# Crystals that contain silver: mean nearest-neighbour distance and minimum direct gap

Below are the mean nearest-neighbour distance and minimum direct gap of 16 crystals that contain silver. Each value comes from a PBEsol calculation carried out in VASP. The calculations treat all candidates alike, but they do not show whether each can be made, and some of these crystals are purely hypothetical.

```
crystal                    mean nearest-neighbour distance (Å)  minimum direct gap (eV)
ScTa2AgO7 (P4/mmm)                                      2.0673                     1.65
LiNb2AgO6 (R32)                                         2.0217                     1.34
NbAgS3 (R3c)                                            2.3631                     0.46
Cs2AgSbBr6 (Fm-3m)                                      2.9893                     1.83
BeAg2SnSe4 (I-4)                                        2.3673                     0.36
LiAgH2O2 (Pma2)                                         1.3323                     1.87
AgNbO3 (cubic perovskite)                               2.1372                     1.56
Y3AgTeSeS3 (P-6)                                        2.5475                     1.65
ScAl5Ag6O12 (P-31m)                                     1.9691                     1.65
AgAuRe2O8 (I-4)                                         1.8705                     1.13
Ag5AsS4 (Cmc2_1)                                        2.3978                     0.69
AlAgW2O8 (P2/c)                                         1.8741                     2.11
Y2AgAuO4 (P-6m2)                                        2.0787                     2.64
NaAgCl2 (P4/mmm)                                        2.7447                     3.27
Na3Ag2F5 (R-3m)                                         2.3224                     1.68
CdAg2SiTe4 (I-4)                                        2.6281                     0.54
```

The minimum direct gap does not follow the mean nearest-neighbour distance in any clear way here.